Calculated Young's modulus and longitudinal speed of sound of crystals that contain scandium

For 6 crystals that contain scandium, the Young's modulus and longitudinal speed of sound listed here come from calculations with r2SCAN+SOC, carried out in VASP 6.6.1.

\begin{tabular}{lrr}
\hline
crystal & Young's modulus (GPa) & longitudinal speed of sound (km/s) \\
\hline
Sc2AlInN4 (P4/mmm) & 347.8 & 8.57 \\
ScAl3 (Cu3Au type) & 183.0 & 8.03 \\
ScIn3 (Cu3Au type) & 66.5 & 3.70 \\
Sc2AlGaN4 (P4/mmm) & 391.7 & 9.45 \\
ScF3 (ReO3 type) & 114.0 & 7.83 \\
ScN (rock salt) & 401.7 & 10.15 \\
\hline
\end{tabular}

The longitudinal speed of sound spans a range from 3.70 km/s for ScIn3 up to 10.15 km/s for ScN. In this table, the order of the crystals by longitudinal speed of sound is identical to their order by Young's modulus.